Crystals with the zinc-blende structure that contain silicon: density, formation energy and lattice parameter a

Below are 7 crystals with the zinc-blende structure that contain silicon. The columns give their density, formation energy and lattice parameter a. These values come from PBEsol calculations in GPAW 26.7.0. Unlike the other values, the mean atomic mass is not computed. It comes from the formula alone.

```
crystal,mean atomic mass (u),density (g/cm³),formation energy (eV/atom),a (Å)
SiC,20.05,3.204,-0.25,4.3644
CoSi,43.51,4.510,0.41,5.0417
MnSi,41.51,3.665,0.84,5.3189
PdSi,67.25,5.713,-0.01,5.3875
SiGe,50.36,3.898,0.03,5.5572
NbSi,60.50,4.335,0.98,5.7021
SiSn,73.40,4.529,0.14,5.9922
```

The density ranges from 3.204 g/cm³ to 5.713 g/cm³. The low end is SiC. The high end is PdSi. Crystals with a higher mean atomic mass mostly have a higher density as well. This is a tendency, not a strict rule. SiGe and CoSi go against this tendency. SiGe has the higher mean atomic mass, 50.36 u against 43.51 u. Yet its density is lower, 3.898 g/cm³ against 4.510 g/cm³. The heavier atoms of SiGe would raise its density. The larger volume per atom lowers it more. That volume is 21.453 Å³, compared with 16.020 Å³ for CoSi. Since density is mean atomic mass over volume per atom, SiGe ends up less dense than CoSi.